## Crystals of space group R3m and their calculated minimum optical phonon frequency, maximum zone-centre phonon frequency without LO shift and mean nearest-neighbour distance

For 9 crystals of space group R3m, I calculated the minimum optical phonon frequency, maximum zone-centre phonon frequency without LO shift and mean nearest-neighbour distance with PBE, using VASP 6.6.1. The values are collected below. The mean atomic mass is not a result of the calculations. It follows directly from the formula.

| crystal | min. optical phonon at Γ (cm⁻¹) | mean atomic mass (u) | max. phonon at Γ, no LO shift (cm⁻¹) | mean nearest-neighbour distance (Å) |
|---|---|---|---|---|
| MgZnTe2 | 40 | 86.2 | 253.9 | 2.715 |
| TiPbSb2 | 23 | 124.6 | 254.4 | 2.751 |
| ZnPbSeS | 39 | 95.9 | 298.2 | 2.539 |
| SiGe9 | 45 | 68.2 | 375.4 | 2.469 |
| GaInCdO4 | 65 | 51.6 | 578.6 | 2.067 |
| MgZn2CdO4 | 45 | 41.4 | 591.7 | 2.014 |
| Ga2CS | 101 | 45.9 | 597.7 | 2.085 |
| YSc2GaN4 | 84 | 38.1 | 615.1 | 2.259 |
| ScAlO3 | 199 | 24.0 | 652.4 | 1.928 |

There is a general tendency for the mean atomic mass to be higher in crystals whose mean nearest-neighbour distance is larger, with some departures. An exception is YSc2GaN4: its mean nearest-neighbour distance (2.259 Å) is larger than that of GaInCdO4 (2.067 Å), yet its mean atomic mass (38.1 u) is lower than that of GaInCdO4 (51.6 u). Some of the crystals considered exist only on paper, and calculations of this type do not indicate which of them can be made.